### Calculated distance to the site's neighbours and change in volume per atom for gallium-doped crystals

I calculated the distance to the site's neighbours and change in volume per atom of 16 gallium-doped crystals with r2SCAN. The program used was the unnamed code. The results are collected in the table.

| crystal | crystal structure | defect | mean distance to neighbours (Å) | change in volume (%) |
|---|---|---|---|---|
| Si2Sn | Cm | Ga-doped, cell of 36 atoms | 2.472 | -1.466 |
| AgSn2 | fluorite | Ga-doped, cell of 24 atoms | 2.823 | -1.406 |
| CdHg3Te4 | Pmm2 | Ga-doped, cell of 32 atoms | 2.694 | -0.319 |
| Cd2SnO4 | Pbam | Ga-doped, cell of 28 atoms | 2.176 | -0.240 |
| Cd6TeSe5 | P3m1 | Ga-doped, cell of 36 atoms | 2.555 | -0.187 |
| GeSn7 | P-43m | Ga-doped, cell of 32 atoms | 2.675 | -0.157 |
| NbN | NiAs type | Ga-doped, cell of 48 atoms | 2.272 | 0.005 |
| Si11Ge3 | Cm | Ga-doped, cell of 28 atoms | 2.406 | 0.111 |
| Si | C2/m | Ga-doped, cell of 32 atoms | 2.400 | 0.312 |
| SrSi2 | P4_332 | Ga-doped, cell of 24 atoms | 2.448 | 0.376 |
| Si9Ge | Cm | Ga-doped, cell of 30 atoms | 2.392 | 0.438 |
| BaSi2 | P4_332 | Ga-doped, cell of 24 atoms | 2.517 | 0.642 |
| SiC | zinc blende | Ga-doped, cell of 54 atoms | 1.994 | 0.742 |
| Zn3N2 | Ia-3 | Ga-doped, cell of 40 atoms | 1.994 | 0.767 |
| MgZnO2 | P-4m2 | Ga-doped, cell of 32 atoms | 1.884 | 0.951 |
| SiO2 | P3_221 | Ga-doped, cell of 27 atoms | 1.808 | 3.434 |

Most crystals with a larger change in volume per atom show a smaller distance to the site's neighbours. This does not have to hold for every pair. Comparing Ga-doped BaSi2 and Ga-doped Cd2SnO4 shows an exception. The change in volume per atom is larger for Ga-doped BaSi2 (0.642 %) than for Ga-doped Cd2SnO4 (-0.240 %). The distance to the site's neighbours, however, is larger for Ga-doped BaSi2 (2.517 Å) than for Ga-doped Cd2SnO4 (2.176 Å). Among these crystals, the change in volume per atom is largest for Ga-doped SiO2, with 3.434 %. It is smallest for Ga-doped Si2Sn, with -1.466 %. Of the crystals in the table, 4 contain tin. Their mean change in volume per atom is -0.817 %. The mean change in volume per atom of all others is 0.606 %.